For 12 crystals that contain manganese we calculated the minimum optical phonon frequency, maximum zone-centre phonon frequency without LO shift and density with SevenNet-l3i5, using SevenNet. The results are collected in the table below. The mean atomic mass is listed for reference only. It is taken from the formula and was not calculated.

| crystal | structure | mean atomic mass (u) | min. optical phonon at Γ (cm⁻¹) | max. phonon at Γ, no LO shift (cm⁻¹) | density (g/cm³) |
|---|---|---|---|---|---|
| CaMnF4 | I4/mcm | 28.5 | −80 | 408 | 3.6 |
| V2MnCuO7 | C2 | 30.2 | 49 | 866 | 3.8 |
| TiMnZn2O6 | P4/mmm | 33.0 | −250 | 722 | 5.0 |
| MnCu2SiS4 | Pmn2_1 | 42.3 | 55 | 488 | 3.8 |
| NaMn2InS4 | I-42m | 47.0 | 79 | 294 | 3.2 |
| MnFe2Si | Heusler | 48.7 | 158 | 350 | 7.4 |
| La2TiMnS6 | Fm-3m | 57.3 | −154 | 484 | 4.7 |
| MnCoNi2 | F-43m | 57.8 | 161 | 229 | 8.7 |
| TiMnHg2O6 | P4/mmm | 60.0 | −190 | 634 | 8.5 |
| MnCrAs2 | Pmc2_1 | 64.2 | 108 | 240 | 7.3 |
| MnCoNi3Pd3 | P-4m2 | 76.2 | 93 | 262 | 9.8 |
| MgMn2Te3 | P-3m1 | 86.2 | 26 | 156 | 5.7 |

The table shows an inverse tendency between mean atomic mass and maximum zone-centre phonon frequency without LO shift. A higher mean atomic mass mostly comes with a lower maximum zone-centre phonon frequency without LO shift. TiMnHg2O6 and NaMn2InS4 go against this tendency. The mean atomic mass of TiMnHg2O6 (60.0 u) is higher than that of NaMn2InS4 (47.0 u), yet its maximum zone-centre phonon frequency without LO shift (634 cm⁻¹) is higher than the maximum zone-centre phonon frequency without LO shift of NaMn2InS4 (294 cm⁻¹). TiMnZn2O6 and CaMnF4 are a further exception. The mean atomic mass is higher for TiMnZn2O6 (33.0 u) than for CaMnF4 (28.5 u), but the maximum zone-centre phonon frequency without LO shift does not follow, since 722 cm⁻¹ for TiMnZn2O6 is higher than 408 cm⁻¹ for CaMnF4. The 3 crystals that contain oxygen have a mean maximum zone-centre phonon frequency without LO shift of 741 cm⁻¹. The others average 323 cm⁻¹. Check the table for negative phonon frequencies before using a structure. A negative value stands for an imaginary frequency, and so the structure is not stable in this form.